For 9 crystals of space group P2 that contain oxygen, the following table gives the lattice parameter a and minimum direct gap as calculated with PBEsol in SIESTA. Not all of these crystals are known to be makeable. Calculations like these cannot show that, and some of the crystals exist only on paper.

\begin{tabular}{lrr}
\hline
crystal & a (Å) & minimum direct gap (eV) \\
\hline
ZrSiGeO6 & 5.324 & 4.53 \\
HfSiGeO6 & 5.327 & 4.43 \\
LaYTa2O8 & 5.201 & 4.11 \\
LaYTaNbO8 & 5.198 & 3.63 \\
LaLuTaNbO8 & 5.172 & 3.59 \\
LaScTaNbO8 & 5.105 & 3.51 \\
ZrHfGe2O8 & 5.458 & 3.25 \\
Li6NbAsO8 & 5.037 & 3.09 \\
ZrHf2TiO8 & 5.556 & 3.00 \\
\hline
\end{tabular}

For these crystals, the minimum direct gap and the lattice parameter a appear to vary independently of each other.